# Table of distance to the site's neighbours, density of states near the Fermi level, substitution energy and change in volume per atom for point defects in crystals that contain aluminium

The distance to the site's neighbours, density of states near the Fermi level, substitution energy and change in volume per atom in this table belong to 9 point defects in crystals that contain aluminium and result from calculations with PBEsol in VASP.

```
crystal   crystal structure                                                              defect  mean distance to neighbours (Å)  DOS within 0.4 eV of the Fermi level (states/eV per atom)  substitution energy (eV)  change in volume (%)
Cr2AlC             P6_3/mmc                                          Sn-doped, cell of 32 atoms                           2.7600                                                       0.89                     1.021                   1.6
TaAlNiAg              F-43m                                          Co-doped, cell of 32 atoms                           2.6537                                                       0.52                    -0.029                  -0.1
Al2In             CdI2 type                                          Ga-doped, cell of 27 atoms                           3.0157                                                       0.42                    -0.071                   0.3
Zr2AlC             P6_3/mmc                                           N-doped, cell of 32 atoms                           2.2606                                                       0.38                    -2.288                  -0.7
Al7Cu                  C2/m                                          In-doped, cell of 24 atoms                           2.8837                                                       0.38                     0.779                   2.4
Al2Cu                 P-3m1  Li-doped, +2% biaxial strain in the (0001) plane, cell of 27 atoms                           2.7397                                                       0.31                     0.133                   0.7
TiTaAl6                Cmmm                                          Mg-doped, cell of 32 atoms                           2.8799                                                       0.30                     2.113                   1.2
YAl3               P6_3/mmc                                          Si-doped, cell of 24 atoms                           2.9837                                                       0.30                    -0.245                  -0.9
TaNbAl6              P4/mmm                                          Zr-doped, cell of 32 atoms                           2.8489                                                       0.20                    -0.133                   1.2
```

The change in volume per atom ranges from -0.9 % for Si-doped YAl3 up to 2.4 % for In-doped Al7Cu. In general, a larger change in volume per atom goes with a higher substitution energy in this table. Compare In-doped Al7Cu and Mg-doped TiTaAl6: the change in volume per atom is 2.4 % for In-doped Al7Cu and 1.2 % for Mg-doped TiTaAl6, while the substitution energy is 0.779 eV and 2.113 eV. So In-doped Al7Cu has the larger change in volume per atom but a lower substitution energy.

The defect energies assume neutral defects and atoms exchanged with the pure elements.